# Density, Poisson's ratio and transverse speed of sound of crystals of space group Cm that contain sulfur, calculated values

The table below lists the density, Poisson's ratio and transverse speed of sound of 7 crystals of space group Cm that contain sulfur. I calculated all values with PET-MAD-S 1.6 in UPET.

| crystal | density (g/cm³) | Poisson's ratio | transverse speed of sound (km/s) |
|---|---|---|---|
| Zn6Se5S | 5.1 | 0.2982 | 2.397 |
| Ga4Te2SeS3 | 4.4 | 0.2102 | 2.178 |
| Hg4Te2SeS | 7.7 | 0.3686 | 1.264 |
| Zn3CdTeSeS2 | 5.0 | 0.3180 | 2.183 |
| Be6Te5S | 4.8 | 0.2146 | 3.005 |
| ZnCd4SeS4 | 4.8 | 0.3635 | 1.929 |
| RbKCu6S4 | 4.8 | 0.2975 | 2.131 |

In this table Hg4Te2SeS has the highest density, 7.7 g/cm³, and Ga4Te2SeS3 the lowest, 4.4 g/cm³. In most cases, the crystal with the higher density also has the higher Poisson's ratio. The tendency does not hold for Zn6Se5S and ZnCd4SeS4: although the density of Zn6Se5S (5.1 g/cm³) is higher than that of ZnCd4SeS4 (4.8 g/cm³), the Poisson's ratio of Zn6Se5S (0.2982) is lower than that of ZnCd4SeS4 (0.3635).